**Calculated Young's modulus, mean nearest-neighbour distance, minimum optical phonon frequency and transverse speed of sound for crystals of space group R-3m**

The table lists the Young's modulus, mean nearest-neighbour distance, minimum optical phonon frequency and transverse speed of sound of 8 crystals of space group R-3m, calculated with PBEsol in VASP.

| crystal | Young's modulus (GPa) | mean nearest-neighbour distance (Å) | min. optical phonon at Γ (cm⁻¹) | transverse speed of sound (km/s) |
|---|---|---|---|---|
| SrSi2 | 104.33 | 2.6981 | 127.9 | 3.63 |
| Y2Sc3N5 | 340.06 | 2.2976 | 101.7 | 5.25 |
| CdPb3S4 | 70.68 | 2.8642 | 41.6 | 1.90 |
| YOF | 176.20 | 2.3040 | 135.7 | 3.57 |
| NaGaSe2 | 68.44 | 2.7001 | 89.4 | 2.36 |
| Pb5Te4Se | 69.19 | 3.1721 | 31.6 | 1.82 |
| CuPt | 238.35 | 2.6363 | 114.0 | 2.37 |
| GaInCu2O4 | 118.24 | 1.8993 | 41.3 | 2.61 |

A higher Young's modulus generally went together with a smaller mean nearest-neighbour distance. CuPt and GaInCu2O4 did not follow this tendency. CuPt had the higher Young's modulus of the two (238.35 GPa against 118.24 GPa), but its mean nearest-neighbour distance of 2.6363 Å was larger than the 1.8993 Å of GaInCu2O4. At 340.06 GPa, Y2Sc3N5 showed the highest Young's modulus of the table. NaGaSe2 showed the lowest Young's modulus, at 68.44 GPa.